# Computed lattice parameter c, volume per atom, density of states near the Fermi level and formation energy in crystals of space group P4/mbm that contain silicon

Calculations with r2SCAN, performed in the unnamed plane-wave code, provide the lattice parameter c, volume per atom, density of states near the Fermi level and formation energy of the 9 crystals of space group P4/mbm that contain silicon gathered in the following table.

```
crystal   c (Å)  volume per atom (Å³)  DOS within 0.2 eV of the Fermi level (states/eV per atom)  formation energy (eV/atom)
Zr2NbSi2   3.75                 17.75                                                       0.39                     −0.9164
Zr2TiSi2   3.75                 17.69                                                       0.92                     −0.8988
Zr2TaSi2   3.75                 17.62                                                       0.38                     −0.8866
Hf2TaSi2   3.69                 17.09                                                       0.34                     −0.8378
Ti2PdSi2   3.78                 14.71                                                       0.48                     −0.8156
Ti2TaSi2   3.41                 15.21                                                       0.41                     −0.7971
Zr2WSi2    3.79                 17.03                                                       0.31                     −0.7794
Ti2VSi2    3.47                 14.43                                                       0.49                     −0.7494
LiY2Si2    4.21                 21.54                                                       0.57                     −0.7226
```

For these crystals, the formation energy and the density of states near the Fermi level appear to vary independently of one another. At one end of the range stands Zr2TiSi2, with a density of states near the Fermi level of 0.92 states/eV per atom, and at the other Zr2WSi2, with 0.31 states/eV per atom.